Using GPAW 26.7.0 with PBEsol, the volume per atom and density of states near the Fermi level were calculated for 14 crystals that contain antimony. The table shows the results.

```
crystal,structure,volume per atom (Å³),DOS within 0.2 eV of the Fermi level (states/eV per atom)
GaInSbP,P3m1,26.92,0.2
CdAuSb,half-Heusler,23.40,0.3
Pb2SbF,P4/mmm,26.81,0.3
InAuPdSb,P3m1,20.94,0.4
MgGeSb2,P3m1,31.33,0.4
Pd4Bi3Sb,P-6m2,21.63,0.5
AlSb,CsCl type,21.57,0.5
MnAuSb,P4/nmm,18.72,0.5
PbSb,P4/mmm,30.26,0.6
MgHgSb,half-Heusler,26.26,0.6
Mg2Sb,antifluorite,26.59,0.7
RbMnSb,P4/nmm,30.15,0.7
Na2ScBiSb,P4/nmm,30.26,0.8
FeSb,NiAs type,16.73,0.9
```

MgGeSb2 has the largest volume per atom in the table, 31.33 Å³, and FeSb the smallest, 16.73 Å³. No clear connection between volume per atom and density of states near the Fermi level appears among the crystals listed. Splitting the table, the 3 crystals that contain gold give a mean volume per atom of 21.02 Å³ and the remaining ones 26.23 Å³. Pb2SbF and Mg2Sb have nearly the same volume per atom (26.81 Å³ and 26.59 Å³), but clearly different values of density of states near the Fermi level: 0.3 states/eV per atom and 0.7 states/eV per atom.